Tin vacancies compared by maximum shift of a host atom, outward shift of the neighbours, density of states near the Fermi level and defect formation energy

Values of maximum shift of a host atom, outward shift of the neighbours, density of states near the Fermi level and defect formation energy were computed with PBEsol in VASP for 10 tin vacancies. They are listed below.

| crystal | crystal structure | defect | max. shift of a host atom (Å) | mean outward shift of neighbours (Å) | DOS within 0.4 eV of the Fermi level (states/eV per atom) | defect formation energy (eV) |
|---|---|---|---|---|---|---|
| SnGeSiC | P3m1 | Sn vacancy (site 1 of 3), cell of 35 atoms | 0.61 | 0.45 | 0.247 | 3.902 |
| MgSnSb2 | R3m | Sn vacancy, cell of 27 atoms | 2.43 | -0.67 | 0.258 | 1.173 |
| Co3Sn2S2 | R-3m | Sn vacancy (8-fold site), cell of 27 atoms | 0.09 | 0.07 | 0.548 | 2.100 |
| CdSnAsP | R3m | Sn vacancy, cell of 27 atoms | 2.43 | -0.74 | 0.276 | 1.333 |
| CdSnTeSe | R3m | Sn vacancy, cell of 27 atoms | 0.13 | 0.04 | 0.263 | 0.637 |
| Si2Sn3 | R-3m | Sn vacancy (site 3 of 3), cell of 29 atoms | 0.64 | -0.57 | 0.231 | 1.142 |
| MgCu4Sn | F-43m | Sn vacancy, cell of 23 atoms | 0.30 | -0.05 | 0.327 | 2.280 |
| Si5GeSn2 | R3m | Sn vacancy (site 1 of 2), cell of 31 atoms | 2.75 | -0.80 | 0.148 | 1.470 |
| SiSn | R3m | Sn vacancy (site 5 of 5), cell of 29 atoms | 2.59 | -0.80 | 0.216 | 0.101 |
| TaSnS2 | P6_3/mmc | Sn vacancy, cell of 31 atoms | 0.05 | -0.05 | 0.371 | 0.957 |

With 0.548 states/eV per atom, the Sn vacancy in Co3Sn2S2 has the highest density of states near the Fermi level in the table, while the Sn vacancy in Si5GeSn2 has the lowest, 0.148 states/eV per atom. A larger maximum shift of a host atom usually goes together with a lower density of states near the Fermi level in this table. This does not hold for the Sn vacancy in CdSnAsP and the Sn vacancy in SnGeSiC: the Sn vacancy in CdSnAsP has the larger maximum shift of a host atom of the two, 2.43 Å compared with 0.61 Å, while its density of states near the Fermi level of 0.276 states/eV per atom is higher than the 0.247 states/eV per atom of the Sn vacancy in SnGeSiC. For the 4 crystals that contain silicon, the mean density of states near the Fermi level is 0.210 states/eV per atom. The rest have a mean of 0.341 states/eV per atom. The defect energies refer to neutral defects, with atoms exchanged with the pure elements.